The data set covers 9 crystals of space group Immm. For each of them it gives the refractive index, effective electron mass, density and mean nearest-neighbour distance, calculated with PBEsol using the unnamed code.

| crystal | long-wavelength refractive index | electron mass (mₑ) | density (g/cm³) | mean nearest-neighbour distance (Å) |
|---|---|---|---|---|
| CaMg3C8 | 2.04 | 0.4 | 2.11 | 1.5847 |
| Ca3MgC8 | 1.98 | 0.5 | 2.11 | 1.6373 |
| Si3SnO8 | 1.94 | 0.3 | 5.13 | 1.8019 |
| Ba2SrCaO8 | 1.89 | 0.7 | 5.04 | 1.8435 |
| BaSr3O8 | 1.86 | 0.6 | 5.12 | 1.8441 |
| Ba3SrO8 | 1.90 | 0.6 | 5.61 | 1.8558 |
| Mg3ZnF8 | 1.47 | 0.5 | 3.60 | 1.9976 |
| Li4AgBr2Cl3 | 1.92 | 0.5 | 3.57 | 2.5954 |
| KAg2Cl3 | 2.03 | 0.3 | 4.34 | 2.7016 |

At the top end of the refractive index range stands CaMg3C8 with 2.04. The bottom end is Mg3ZnF8 with 1.47. On the whole, effective electron mass and refractive index move in opposite directions: where the effective electron mass is larger, the refractive index tends to be lower. One exception is Ba3SrO8: its effective electron mass is larger than that of Mg3ZnF8 (0.6 mₑ against 0.5 mₑ), yet its refractive index is higher, at 1.90 against 1.47.